**Lattice parameter a and density of crystals of space group I-42d that contain selenium**

Below are 7 crystals of space group I-42d that contain selenium with their lattice parameter a and density. We computed them with SevenNet-l3i5, using SevenNet. Mean atomic masses come from the formulas, not from the calculations.

| crystal | a (Å) | mean atomic mass (u) | density (g/cm³) |
|---|---|---|---|
| GaAgSe2 | 6.0775 | 83.88 | 5.39 |
| AlAgSe2 | 6.0560 | 73.20 | 4.79 |
| LiInSe2 | 6.0490 | 69.93 | 4.27 |
| AlAuSe2 | 5.9955 | 95.47 | 6.26 |
| GaCuSe2 | 5.6677 | 72.80 | 5.35 |
| AlCuSe2 | 5.6428 | 62.12 | 4.65 |
| ZnBeSe2 | 5.4974 | 58.08 | 4.72 |

Where the mean atomic mass is higher, the lattice parameter a is usually larger too. AlAuSe2 and AlAgSe2 break the trend. With 95.47 u, the mean atomic mass of AlAuSe2 is higher than the 73.20 u of AlAgSe2. The lattice parameter a of AlAuSe2 is smaller, though: 5.9955 Å against 6.0560 Å. The lattice parameter a follows no single direction down the group. The values are AlCuSe2 5.6428 Å, AlAgSe2 6.0560 Å, AlAuSe2 5.9955 Å. The largest lattice parameter a is found for GaAgSe2 (6.0775 Å), the smallest lattice parameter a for ZnBeSe2 (5.4974 Å).